**Computed values of elastic constant C12, formation energy and maximum zone-centre phonon frequency without LO shift for crystals of space group P2_13**

This table contains 6 crystals of space group P2_13 together with their elastic constant C12, formation energy and maximum zone-centre phonon frequency without LO shift. None of the values were taken from elsewhere, since I calculated all of them with PET-OMat-S in UPET.

| crystal | C12 (GPa) | formation energy (eV/atom) | max. phonon at Γ, no LO shift (cm⁻¹) |
|---|---|---|---|
| BaPtBi | 40 | −0.710 | 142.3 |
| RuSi | 157 | −0.620 | 429.7 |
| CoSi | 146 | −0.613 | 427.1 |
| FeSi | 137 | −0.515 | 467.5 |
| CoGe | 110 | −0.211 | 281.5 |
| AuSnSb | 61 | −0.131 | 146.6 |

Of all the crystals in the table, RuSi has the highest elastic constant C12 (157 GPa) and BaPtBi the lowest (40 GPa). Crystals with a higher maximum zone-centre phonon frequency without LO shift mostly have a higher elastic constant C12 as well, though this is a tendency and not a strict rule. I noticed at least one case that does not fit. With 467.5 cm⁻¹, the maximum zone-centre phonon frequency without LO shift of FeSi is higher than the 429.7 cm⁻¹ of RuSi, but the elastic constant C12 of FeSi is lower, at 137 GPa against 157 GPa. The mean elastic constant C12 is 147 GPa among the 3 crystals that contain silicon and 70 GPa among those that do not.